**Crystals with the cubic perovskite structure: degree of spin polarisation near the Fermi level and density of states near the Fermi level**

This table holds degree of spin polarisation near the Fermi level and density of states near the Fermi level for 8 crystals with the cubic perovskite structure. The values come from PBE calculations run in SIESTA. Structural relaxation was done beforehand, with PBEsol.

| crystal | degree of spin polarisation (%) | DOS within 0.2 eV of the Fermi level (states/eV per atom) |
|---|---|---|
| ScFeS3 | 68.31 | 0.91 |
| YFeS3 | 68.84 | 0.80 |
| LaFeS3 | 68.96 | 0.73 |
| SrCoO3 | 74.81 | 0.64 |
| BiFeO3 | 57.30 | 0.48 |
| LaFeO3 | 57.71 | 0.45 |
| YMnS3 | 15.99 | 0.25 |
| SrFeO3 | 25.75 | 0.21 |

In most pairs, the crystal with the higher density of states near the Fermi level also has the higher degree of spin polarisation near the Fermi level. Compare ScFeS3 with SrCoO3. With 0.91 states/eV per atom, ScFeS3 has a higher density of states near the Fermi level than SrCoO3 (0.64 states/eV per atom), and still its degree of spin polarisation near the Fermi level of 68.31 % is lower than that of SrCoO3, which is 74.81 %. Of all entries, ScFeS3 has the highest density of states near the Fermi level (0.91 states/eV per atom) and SrFeO3 the lowest density of states near the Fermi level (0.21 states/eV per atom). The density of states near the Fermi level drops steadily along ScFeS3 0.91 states/eV per atom, YFeS3 0.80 states/eV per atom, LaFeS3 0.73 states/eV per atom, where a single element is replaced by the next one down its group. For the 4 crystals that contain sulfur, the mean density of states near the Fermi level is 0.67 states/eV per atom. For all other crystals it is 0.45 states/eV per atom.